A comparison of mean nearest-neighbour distance and density across crystals of space group P-43m

For 7 crystals of space group P-43m, the mean nearest-neighbour distance and density were calculated with PET-MAD-S 1.6, using UPET 0.3.1, and the results are collected in the following table. It should be kept in mind that the mean atomic mass is determined by the formula, not by the calculations.

```
crystal   mean atomic mass (u)  mean nearest-neighbour distance (Å)  density (g/cm³)
SiGe4Pb3                   118                                2.566              6.7
TaCu3Te4                   110                                2.611              6.9
Y4P2Te3                     89                                2.908              4.1
Cd4SeS3                     78                                2.563              5.0
Si3Ge5                      56                                2.413              4.3
VCu3S4                      46                                2.240              3.9
Ti4GeC3                     38                                2.115              4.1
```

A higher density is, for the most part, accompanied by a higher mean atomic mass. One departure concerns Si3Ge5 and Y4P2Te3. With a density of 4.3 g/cm³, Si3Ge5 exceeds Y4P2Te3 (4.1 g/cm³), while its mean atomic mass, at 56 u, is lower than that of Y4P2Te3, at 89 u. Although the atoms of Y4P2Te3 are heavier, it is the less dense of the two, because they occupy more room: 36.208 Å³ per atom against 21.757 Å³ for Si3Ge5. Since density is the mean atomic mass divided by the volume per atom, this accounts for the difference entirely.